We calculated the density and volume per atom of 11 crystals of space group P3m1 with PBE+D3, using CP2K. The table collects the results. Mean atomic mass comes straight from the formula, not from the calculations.

\begin{tabular}{lrrr}
\hline
crystal & mean atomic mass (u) & density (g/cm³) & volume per atom (Å³) \\
\hline
Ga2InSbAs2 & 87.6 & 5.292 & 27.5 \\
GaIn2As3 & 87.4 & 5.322 & 27.3 \\
Sn3Te2S4 & 82.2 & 5.192 & 26.3 \\
In3AsP2 & 80.2 & 4.911 & 27.1 \\
AlGaSbP & 62.4 & 4.144 & 25.0 \\
Ga2AsP & 61.3 & 4.629 & 22.0 \\
MgZn5S6 & 45.3 & 3.738 & 20.1 \\
InBPN & 42.7 & 5.066 & 14.0 \\
LiGaInCuO4 & 39.9 & 5.257 & 12.6 \\
GaBPN & 31.4 & 4.389 & 11.9 \\
AlBPN & 20.7 & 3.006 & 11.4 \\
\hline
\end{tabular}

The volume per atom ranges from 11.4 Å³ for AlBPN up to 27.5 Å³ for Ga2InSbAs2. Crystals with a larger volume per atom mostly have a higher mean atomic mass too. Sn3Te2S4 and In3AsP2 are one counterexample. The volume per atom of In3AsP2 (27.1 Å³) is larger than that of Sn3Te2S4 (26.3 Å³), but the mean atomic mass of In3AsP2 (80.2 u) is lower than that of Sn3Te2S4 (82.2 u). In AlBPN 11.4 Å³, GaBPN 11.9 Å³, InBPN 14.0 Å³, one element moves down its group and the volume per atom increases step by step. Split the table: 3 crystals contain boron. Their mean volume per atom is 12.4 Å³, against 23.5 Å³ for the rest.